**Calculated effective hole mass, mean nearest-neighbour distance and density for crystals of four elements**

We calculated effective hole mass, mean nearest-neighbour distance and density for 15 crystals of four elements with r2SCAN in VASP, and the results are collected in the table below.

| crystal | hole mass (mₑ) | mean nearest-neighbour distance (Å) | density (g/cm³) |
|---|---|---|---|
| Al2GaBiO6 (R3) | 1.7 | 1.938 | 6.992 |
| LiScAg2Cl6 (Fm-3m) | 1.4 | 2.622 | 3.475 |
| BaCaPI (Pmm2) | 1.2 | 2.936 | 3.023 |
| Cd4Si3GeN8 (P1) | 1.1 | 1.881 | 6.106 |
| Lu2YSc3O9 (P3m1) | 1.0 | 2.177 | 6.584 |
| VCu3Se3S (R3m) | 0.6 | 2.282 | 5.011 |
| SrZr2PbO6 (Cmmm) | 0.6 | 2.205 | 6.755 |
| Hg2PbTe2Se (Cm) | 0.5 | 2.778 | 7.703 |
| Al3Ga2In3N8 (Pm) | 0.5 | 1.940 | 5.633 |
| ZrTiPb2O6 (P4/mmm) | 0.5 | 2.149 | 8.066 |
| Zn4Si3SnP8 (C2) | 0.3 | 2.292 | 3.741 |
| Al5InSb4As2 (P3m1) | 0.2 | 2.581 | 4.351 |
| Al2GaSbAs2 (P3m1) | 0.2 | 2.490 | 4.375 |
| Al5Ga3Sb2As6 (Cm) | 0.2 | 2.482 | 4.424 |
| Si3Ge5SnPb (P1) | 0.1 | 2.457 | 5.280 |

We could not find any clear link between mean nearest-neighbour distance and effective hole mass in these results. Of all the crystals listed, Al2GaBiO6 has the largest effective hole mass (1.7 mₑ) and Si3Ge5SnPb the smallest (0.1 mₑ). The 3 crystals that contain arsenic have a mean effective hole mass of 0.2 mₑ, against 0.8 mₑ for the rest. Look at LiScAg2Cl6 and Al5InSb4As2: with mean nearest-neighbour distance at 2.622 Å and 2.581 Å they are close, yet the effective hole mass is 1.4 mₑ for one and 0.2 mₑ for the other.

These results say nothing about whether each crystal can be made. A few of them exist only on paper.